For 7 films with (110) faces, the minimum direct gap and electron affinity were calculated with HSE06+D3(BJ) in VASP and are given below. Geometries were taken from a prior relaxation with PBE.

| crystal | crystal structure | film | minimum direct gap (eV) | electron affinity (eV) |
|---|---|---|---|---|
| KBH4(110) | F-43m | 7.1 Å | 6.17 | 1.10 |
| CsCl(110) | rock salt | 7.5 Å | 5.00 | 1.23 |
| SrTe(110) | rock salt | 4.8 Å | 2.96 | 2.21 |
| AlAs(110) | zinc blende | 12.2 Å | 2.31 | 4.09 |
| InSb(110) | zinc blende | 4.7 Å | 1.95 | 3.53 |
| InAs(110) | zinc blende | 8.8 Å | 1.40 | 3.90 |
| HgSe(110) | zinc blende | 6.6 Å | 1.39 | 4.48 |

HgSe(110) marks the upper end of the electron affinity range with 4.48 eV, and KBH4(110) the lower end with 1.10 eV. Crystals with a larger electron affinity tend to have a smaller minimum direct gap. AlAs(110) and InSb(110) do not follow this: AlAs(110) has the larger electron affinity (4.09 eV against 3.53 eV), but its minimum direct gap is larger (2.31 eV against 1.95 eV).